### Crystals of four elements and their minimum direct gaps

Below you'll find 11 crystals of four elements with their minimum direct gaps. These are calculated values. The method was RPBE, run in VASP. The structures were not relaxed with the method used here. That step was done with PBE. Unlike the other columns, the mean atomic mass is fixed by the formula.

```
crystal    structure  mean atomic mass (u)  minimum direct gap (eV)
BaZnPF        P4/nmm                  63.2                     0.51
LuYAl6O12         P1                  30.9                     4.18
MoSiH2O6         R-3                  22.2                     1.62
MoSnH2O6         R-3                  31.3                     1.92
BaCaZr2O6     P4/mmm                  45.6                     3.58
AlIn2BN4          Cm                  40.4                     0.68
Ca2HfSnO6       Amm2                  47.3                     3.14
MoGeH2O6         R-3                  26.7                     1.76
Sc4AlInN6       Cmmm                  33.8                     0.56
Li2Be2SiS       P4mm                  15.3                     0.98
ZrMoH2O6         R-3                  28.5                     1.91
```

I see no clear relation between mean atomic mass and minimum direct gap in this table.